Surface energy and mean nearest-neighbour distance for films that contain gold

Covered here: 12 films that contain gold, each with its surface energy and mean nearest-neighbour distance as calculated by SevenNet-0 in SevenNet 0.13.0.

```
crystal            crystal structure    film  surface energy (J/m²)  mean nearest-neighbour distance (Å)
AgAu3Pd2(100)                   C2/m   6.9 Å                   0.97                                 2.85
Ba2AgAuBi2(11-20)              P-6m2  10.0 Å                   0.39                                 3.01
CuAuSn2(11-20)                 P-3m1   6.3 Å                   0.49                                 2.67
Zr5HfAgAu2(100)                 Fmm2   9.2 Å                   1.34                                 2.96
LaAu2Si2(100)                 I4/mmm   4.4 Å                   0.72                                 2.64
AlAu2Sn(11-20)                 P-6m2   8.2 Å                   0.45                                 2.65
FeAuSe2(11-20)                   R3m   4.1 Å                   0.13                                 2.46
In8Ag3Au(111)                  Pm-3m  11.4 Å                   0.38                                 2.89
Cu2AgAuSn2(100)                 I4mm   8.4 Å                   0.63                                 2.68
Au2PtIr(11-20)                 P-6m2   6.9 Å                   1.60                                 2.66
Au2Pd(001)                    I4/mmm  18.1 Å                   0.91                                 2.84
NiAuSn8(010)                    C222  11.6 Å                   0.15                                 2.72
```

Au2PtIr(11-20) has the highest surface energy in the table, at 1.60 J/m², and FeAuSe2(11-20) the lowest, at 0.13 J/m². In this set, knowing the surface energy of a crystal says little about its mean nearest-neighbour distance.